## Lattice parameter c, bulk modulus and elastic constant C11 for a set of crystals of space group I422

I calculated the lattice parameter c, bulk modulus and elastic constant C11 of 10 crystals of space group I422 with PET-OMAD-S in UPET 0.3.1, and the results are in the table below.

| crystal | c (Å) | bulk modulus (GPa) | C11 (GPa) |
|---|---|---|---|
| ZnAl4Cu | 4.894 | 90.01 | 143.85 |
| Ta4BC | 4.900 | 258.03 | 481.97 |
| ZnAl4Pd | 5.014 | 101.72 | 142.78 |
| ZnAl4Pt | 5.028 | 110.03 | 156.93 |
| Al4CuIr | 5.035 | 125.07 | 146.63 |
| Hf4ZnSi | 5.114 | 116.23 | 186.88 |
| Al4CuRu | 5.171 | 98.23 | 133.35 |
| Na4MgAg | 5.540 | 14.73 | 17.04 |
| AuRhPb4 | 5.702 | 74.05 | 99.78 |
| Na4MgCd | 5.732 | 13.65 | 15.01 |

The lowest elastic constant C11 belongs to Na4MgCd, at 15.01 GPa. The highest belongs to Ta4BC, at 481.97 GPa. Crystals with a higher elastic constant C11 mostly have a higher bulk modulus as well. ZnAl4Cu and ZnAl4Pd go against this. The elastic constant C11 of ZnAl4Cu is higher (143.85 GPa against 142.78 GPa), but its bulk modulus is lower than that of ZnAl4Pd (90.01 GPa against 101.72 GPa).